# Lattice parameter a and density for crystals of space group I4/mcm that contain germanium

The following values are calculated, not measured: lattice parameter a and density for 8 crystals of space group I4/mcm that contain germanium, obtained with MACE-MPA-0 in MACE.

<table>
<tr><th>crystal</th><th>a (Å)</th><th>density (g/cm³)</th></tr>
<tr><td>FeGe2</td><td>5.0531</td><td>7.606</td></tr>
<tr><td>MgGeO3</td><td>5.1781</td><td>4.887</td></tr>
<tr><td>Al2Ge</td><td>5.4743</td><td>3.789</td></tr>
<tr><td>Ga2Ge</td><td>6.1912</td><td>5.893</td></tr>
<tr><td>Mg2Ge</td><td>6.5095</td><td>3.244</td></tr>
<tr><td>Hf2Ge</td><td>6.5637</td><td>12.282</td></tr>
<tr><td>Nb5Ge3</td><td>6.6923</td><td>8.408</td></tr>
<tr><td>Ba3GeO5</td><td>7.4828</td><td>5.711</td></tr>
</table>

Within this table, knowing the density of a crystal tells one little about its lattice parameter a. Mg2Ge shows the lowest density (3.244 g/cm³), and Hf2Ge the highest (12.282 g/cm³).